### A table of sheets that contain oxygen with their ionisation energy, electron affinity and minimum direct gap

Let us work through a set of 9 sheets that contain oxygen. Their ionisation energy, electron affinity and minimum direct gap were calculated with VASP at the r2SCAN+rVV10 level and are listed below. Keep in mind that the geometries come from an earlier relaxation with rev-vdW-DF2.

| crystal | form | ionisation energy (eV) | electron affinity (eV) | minimum direct gap (eV) |
|---|---|---|---|---|
| Tl2O | single layer | 5.04 | 3.8 | 1.3 |
| NiPtO4 | 2 layers | 7.70 | 7.1 | 0.6 |
| SnPbO2 | 2 layers | 4.39 | 2.8 | 2.3 |
| PbO | 3 layers | 4.37 | 2.4 | 2.4 |
| SnSO4 | single layer | 8.48 | 3.7 | 4.8 |
| SnO | 3 layers | 4.52 | 3.7 | 2.2 |
| MoO3 | single layer | 8.85 | 6.9 | 2.9 |
| Sn2PbO3 | 2 layers | 4.67 | 3.0 | 2.4 |
| GePbO2 | single layer | 4.88 | 2.2 | 3.2 |

Comparing the columns, crystals with a higher ionisation energy mostly have a larger electron affinity as well. A departure from this is found for GePbO2 and SnPbO2. Although the ionisation energy of GePbO2 is higher (4.88 eV versus 4.39 eV), its electron affinity is smaller (2.2 eV versus 2.8 eV).